# Table of density of states near the Fermi level, lattice parameter a and density for crystals of space group Pmmm

The following table gives density of states near the Fermi level, lattice parameter a and density for 11 crystals of space group Pmmm. Each value is a calculated one. The method is PW91, and the program is SIESTA.

| crystal | DOS within 0.2 eV of the Fermi level (states/eV per atom) | a (Å) | density (g/cm³) |
|---|---|---|---|
| Co2NiIr | 1.50 | 2.588 | 12.8 |
| Sc4AlInOs2 | 0.33 | 3.308 | 7.7 |
| Sc4AlInRu2 | 0.37 | 3.298 | 5.8 |
| Sc4AlInFe2 | 0.37 | 3.207 | 5.0 |
| V2SiGe | 0.74 | 3.330 | 6.0 |
| Zr2SiGe | 0.39 | 3.822 | 6.2 |
| FeCoNiPt | 0.74 | 3.647 | 12.2 |
| Ta2SiGe | 0.44 | 3.580 | 11.6 |
| Re7W | 0.84 | 2.783 | 20.3 |
| Hf2SiGe | 0.44 | 3.792 | 10.2 |
| TiTaAlCo | 1.04 | 3.595 | 8.8 |

There is a trend between the density and the density of states near the Fermi level. Crystals with a higher density mostly show a higher density of states near the Fermi level. An exception is FeCoNiPt. Its density of 12.2 g/cm³ is higher than the 8.8 g/cm³ of TiTaAlCo. Its density of states near the Fermi level of 0.74 states/eV per atom is lower than the 1.04 states/eV per atom of TiTaAlCo. The mean density of states near the Fermi level is 1.09 states/eV per atom for the 3 crystals that contain cobalt. It is 0.49 states/eV per atom for the remaining ones. The volumes given by PW91 are usually a little too large, and the densities a little too low. Not all of these crystals may be possible to make. The calculations do not settle this, and some exist only on paper.